**Calculated band gap, ionisation energy and electron affinity of single layers that contain sulfur**

We report the band gap, ionisation energy and electron affinity of 9 single layers that contain sulfur. The values were obtained from HSE06 calculations in VASP. The geometries come from an earlier relaxation with rev-vdW-DF2.

```
crystal,band gap (eV),ionisation energy (eV),electron affinity (eV)
TiS2,1.712,7.4,5.694
HfSnS4,1.119,7.2,6.087
CrSBr,1.939,7.0,5.074
CrPS4,2.196,6.6,4.425
Sc2Ge2S5,1.484,6.3,4.805
GeSnS3,2.602,6.1,3.497
WS2,2.365,6.1,3.704
GeS,2.348,5.4,3.036
Ge4SeS3,1.776,4.9,3.138
```

The electron affinity mostly decreases as the band gap increases, so a larger band gap usually means a smaller electron affinity. A departure from this pattern appears for CrPS4 and Ge4SeS3. The band gap is larger for CrPS4 (2.196 eV) than for Ge4SeS3 (1.776 eV), yet the electron affinity is larger for CrPS4 (4.425 eV) than for Ge4SeS3 (3.138 eV).

The comparison of GeSnS3 with GeS also departs from the tendency. The band gap is 2.602 eV for GeSnS3 and 2.348 eV for GeS, so it is larger for GeSnS3. The electron affinity of GeSnS3, 3.497 eV, is nonetheless larger than the 3.036 eV obtained for GeS. Of all crystals listed, GeSnS3 has the largest band gap (2.602 eV), while HfSnS4 has the smallest band gap (1.119 eV).